The following table contains 8 crystals of space group R-3. For each, the formation energy, band gap, density and volume per atom were computed with PBE+D3(BJ) in GPAW.

```
crystal  formation energy (eV/atom)  band gap (eV)  density (g/cm³)  volume per atom (Å³)
AsHSe3                         0.23          0.000              5.8                17.766
CdSnS3                        -0.57          0.541              5.0                21.940
ZnSnS3                        -0.59          1.160              4.4                20.919
SrSbSe3                       -0.77          1.246              4.7                31.460
YI3                           -1.79          2.638              4.7                41.129
AsHO3                         -0.78          2.744              4.5                 9.080
HgSnS3                        -0.42          0.563              6.1                22.640
AsTe3H                         0.25          0.000              6.7                22.726
```

No crystal in the table exceeds the density of AsTe3H, which is 6.7 g/cm³, and none falls below that of ZnSnS3, which is 4.4 g/cm³. There is a general tendency for the density to be higher in crystals with a higher formation energy.

One departure from the trend concerns ZnSnS3 and YI3. With a formation energy of -0.59 eV/atom, ZnSnS3 lies above YI3 at -1.79 eV/atom, but its density, 4.4 g/cm³, is lower than that of YI3, 4.7 g/cm³. Descending one group of the periodic table gives the series ZnSnS3 4.4 g/cm³, CdSnS3 5.0 g/cm³, HgSnS3 6.1 g/cm³. The density increases steadily along it.